### Calculated work function, surface energy and mean nearest-neighbour distance of films with (010) faces

The following table gathers 12 films with (010) faces, together with their work function, surface energy and mean nearest-neighbour distance as calculated at the PBE level in VASP.

```
crystal,crystal structure,film,work function (eV),surface energy (J/m²),mean nearest-neighbour distance (Å)
ZrSn2(010),Fddd,4.8 Å,4.447,1.114,2.9858
TaNbSb2(010),Imm2,7.5 Å,4.481,1.626,2.7803
NiPtSn2(010),Pnnm,10.6 Å,4.308,0.944,2.6428
PdPtGe2(010),Pmc2_1,12.5 Å,4.725,1.498,2.4936
NiPtGe2(010),P2_1/m,3.6 Å,4.879,0.888,2.4496
NiGe(010),Pnma,5.2 Å,4.456,1.361,2.3321
CoNiSi2(010),Pmc2_1,11.6 Å,4.169,2.908,2.2567
Nb2CS(010),Imm2,4.8 Å,4.422,2.269,2.2444
AlGa2As2N(010),Imm2,5.7 Å,4.477,0.614,2.1975
ZrTiN(010),Cmmm,7.7 Å,3.355,2.394,2.1389
FeCoB(010),Pbcm,7.5 Å,3.842,3.115,2.0378
RhIrO4(010),Cmmm,6.4 Å,6.244,1.065,1.9691
```

Knowing the surface energy of a crystal here tells you little about its mean nearest-neighbour distance, since the two show no clear connection.